Calculated maximum lasting d-shell moment, band gap and maximum instantaneous d-shell moment are given here for 11 crystals of three elements. The method is PBEsol+DMFT, and the program is w2dynamics. The crystal structures had been relaxed beforehand with HSE06. The DMFT results are for the paramagnetic state at 600 K. The column of mean atomic mass needs no calculation. The formula fixes it.

```
crystal           mean atomic mass (u)  max. lasting moment of a d shell (μB)  band gap (eV)  max. instantaneous moment of a d shell (μB)
MnWO4 (P2/c)                        50                                  4.815            2.9                                         4.83
MnZnF6 (Fm-3m)                      29                                  2.969            2.8                                         3.12
ZrCoO3 (R-3)                        40                                  2.880            3.6                                         2.90
VAg3Te4 (P-43m)                    111                                  0.200            0.0                                         1.83
Li3VTe4 (P-43m)                     73                                  0.000            0.9                                         1.78
Au2MoO4 (spinel)                    79                                  0.040            1.0                                         1.57
Ag2MoO4 (spinel)                    54                                  0.063            2.1                                         1.57
V2Zn2O7 (C2/m)                      31                                  0.000            2.7                                         1.47
TiGeO4 (I-4)                        31                                  0.039            6.0                                         1.21
TiZnO3 (R3c)                        32                                  0.032            4.0                                         1.17
RhSbSe (P2_13)                     101                                  0.014            0.9                                         1.15
```

At 4.83 μB, MnWO4 has the largest maximum instantaneous d-shell moment in the table. At the other end stands RhSbSe, with 1.15 μB. The maximum lasting d-shell moment and the maximum instantaneous d-shell moment tend to rise together in this table. One exception is TiGeO4. Its maximum lasting d-shell moment of 0.039 μB exceeds the 0.000 μB of Li3VTe4. Its maximum instantaneous d-shell moment, 1.21 μB, is nevertheless smaller than the 1.78 μB of Li3VTe4.